### Calculated volume per atom and density for crystals that contain niobium

All values in the following table come from vdW-DF-cx calculations in VASP 6.6.1 and give the volume per atom and density of 13 crystals that contain niobium.

| crystal | volume per atom (Å³) | density (g/cm³) |
|---|---|---|
| TiNbAl10 (P312) | 16.15 | 3.519 |
| NbAl10Mo (P312) | 15.71 | 4.039 |
| TaNbAl10 (P312) | 16.14 | 4.660 |
| NbAg3Se4 (P-43m) | 28.09 | 5.412 |
| NbCu3Se4 (P-43m) | 21.99 | 5.658 |
| NbWS4 (P-6m2) | 18.32 | 6.118 |
| LaNbO3 (cubic perovskite) | 13.37 | 6.949 |
| NbVC (P3m1) | 12.40 | 6.956 |
| NbWSe2S2 (P-6m2) | 19.46 | 7.092 |
| NbN (P-62m) | 11.31 | 7.847 |
| Nb2V3WC3 (R3) | 12.09 | 8.523 |
| TaNbN2 (P-6m2) | 10.73 | 11.684 |
| Ta3NbC4 (Pmmm) | 11.11 | 12.773 |

NbAg3Se4 shows the largest volume per atom in this set, 28.09 Å³, and TaNbN2 the smallest, 10.73 Å³. Sorting the table by volume per atom shows the density mostly falling, so crystals with a larger volume per atom usually have a lower density. One exception to this is NbWSe2S2, which has a larger volume per atom than NbAl10Mo (19.46 Å³ against 15.71 Å³), yet its density of 7.092 g/cm³ is higher than the 4.039 g/cm³ of NbAl10Mo. Because density is the mean atomic mass over the volume per atom, the heavier atoms of NbWSe2S2 (83.13 u on average, against 38.22 u for NbAl10Mo) account for its higher density, even though each of its atoms has more room than in NbAl10Mo. The same happens with NbAg3Se4 and TiNbAl10: although the volume per atom of NbAg3Se4 is larger (28.09 Å³ compared with 16.15 Å³), the density of NbAg3Se4 is higher, at 5.412 g/cm³ against 3.519 g/cm³ for TiNbAl10. The comparison between NbAg3Se4 and TiNbAl10 shows that volume per atom does not settle density alone. The atoms of NbAg3Se4 occupy more space, but with a mean atomic mass of 91.55 u against 34.22 u, they are heavy enough to make NbAg3Se4 the denser crystal, as density is mean atomic mass over volume per atom. Although the volume per atom of NbN (11.31 Å³) is almost equal to that of Ta3NbC4 (11.11 Å³), the two crystals differ markedly in density: 7.847 g/cm³ against 12.773 g/cm³. The 3 crystals that contain selenium have a mean volume per atom of 23.18 Å³, while the others average 13.73 Å³.